### A survey of mean nearest-neighbour distance and density in crystals of space group R-3m

Listed below are 10 crystals of space group R-3m together with their mean nearest-neighbour distance and density, as calculated with PET-OMAD-S in UPET 0.3.1. It should be kept in mind that the mean atomic mass follows from the formula alone and is not a computed result.

| crystal | mean nearest-neighbour distance (Å) | mean atomic mass (u) | density (g/cm³) |
|---|---|---|---|
| MgCN2 | 1.47 | 16.1 | 2.463 |
| MgO2 | 1.67 | 18.8 | 3.113 |
| Si3C | 2.07 | 24.1 | 2.623 |
| Al | 2.61 | 27.0 | 1.941 |
| BaGeF6 | 1.94 | 40.5 | 4.873 |
| Sc | 3.17 | 45.0 | 3.164 |
| HfSiO4 | 1.95 | 45.1 | 8.122 |
| Sr5Al9 | 2.95 | 48.6 | 3.295 |
| Zr4MoC5 | 2.29 | 52.1 | 7.155 |
| Sn5Se4S | 2.94 | 94.1 | 6.074 |

Crystals with a higher mean atomic mass mostly show a larger mean nearest-neighbour distance too, even if a few do not follow this pattern. The tendency breaks down for HfSiO4 and Al: HfSiO4 has the higher mean atomic mass of the two (45.1 u against 27.0 u), yet its mean nearest-neighbour distance (1.95 Å) is smaller than that of Al (2.61 Å). It is instructive to look at Sc and HfSiO4. Their mean atomic mass hardly differs (45.0 u, 45.1 u), but the mean nearest-neighbour distance of Sc is 3.17 Å and that of HfSiO4 is 1.95 Å.